# Calculated minimum optical phonon frequency and mean nearest-neighbour distance of crystals that contain nickel

Using SevenNet-0 in SevenNet, I worked out the minimum optical phonon frequency and mean nearest-neighbour distance for 12 crystals that contain nickel, and these calculated values make up the table below. It should be said that the mean atomic mass is taken from the formula and is not an output of the calculations.

| crystal | structure | min. optical phonon at Γ (cm⁻¹) | mean nearest-neighbour distance (Å) | mean atomic mass (u) |
|---|---|---|---|---|
| Ni3Si | Cu3Au type | 130.3 | 2.472 | 51.04 |
| Ni3Pt | Cu3Au type | 126.5 | 2.580 | 92.79 |
| NiRu | P4/mmm | 125.7 | 2.600 | 79.88 |
| Mn2ZnNi | P4/mmm | 121.6 | 2.551 | 58.49 |
| CoNiSi4 | P4/mmm | 103.5 | 2.323 | 38.33 |
| Al6Co2Ni | P-3m1 | 100.7 | 2.421 | 37.61 |
| MgZrNi2Sb2 | R3m | 80.1 | 2.634 | 79.41 |
| Al4NiIr2Ru | Cmmm | 77.0 | 2.575 | 81.52 |
| Fe2Co3Ni6Pt | Pm | 65.4 | 2.452 | 69.64 |
| NiAuSn | I4/mmm | 38.8 | 2.688 | 124.79 |
| NiPdGe2 | P2_1/c | 31.4 | 2.434 | 77.59 |
| Rb4Ni3Pd3S8 | C2 | 13.6 | 2.520 | 60.76 |

On the whole, crystals with a larger mean nearest-neighbour distance also have a higher mean atomic mass, although the pattern is not perfect. Mn2ZnNi and NiPdGe2 are a case where the tendency fails, since Mn2ZnNi has the larger mean nearest-neighbour distance (2.551 Å compared with 2.434 Å) but a mean atomic mass that is lower (58.49 u compared with 77.59 u). Likewise, MgZrNi2Sb2 has a larger mean nearest-neighbour distance than Ni3Pt (2.634 Å and 2.580 Å respectively), but the mean atomic mass of MgZrNi2Sb2 is lower, with 79.41 u against 92.79 u. Al6Co2Ni and NiPdGe2 have almost the same mean nearest-neighbour distance (2.421 Å and 2.434 Å), but their mean atomic mass differs clearly, at 37.61 u and 77.59 u. Of the crystals in the table, NiAuSn has the largest mean nearest-neighbour distance (2.688 Å) and CoNiSi4 has the smallest mean nearest-neighbour distance (2.323 Å).